Below are 10 single layers with their band gap and mean nearest-neighbour distance. All values were calculated with PBEsol using CP2K 2026.2.

| crystal | band gap (eV) | mean nearest-neighbour distance (Å) |
|---|---|---|
| BP | 0.87 | 1.85 |
| VReS4 | 1.29 | 2.34 |
| Ta4PdPtSe8S4 | 0.00 | 2.47 |
| VSe2 | 0.00 | 2.47 |
| Hf2TiSe3S3 | 0.15 | 2.52 |
| TaWSe4 | 0.00 | 2.55 |
| WMoTe3S | 0.98 | 2.57 |
| Ga2In6TeSe6S | 1.52 | 2.57 |
| GeBi2S4 | 0.00 | 2.71 |
| GeBiSbSe4 | 0.00 | 2.81 |

Knowing the band gap of a crystal here doesn't tell you much about its mean nearest-neighbour distance.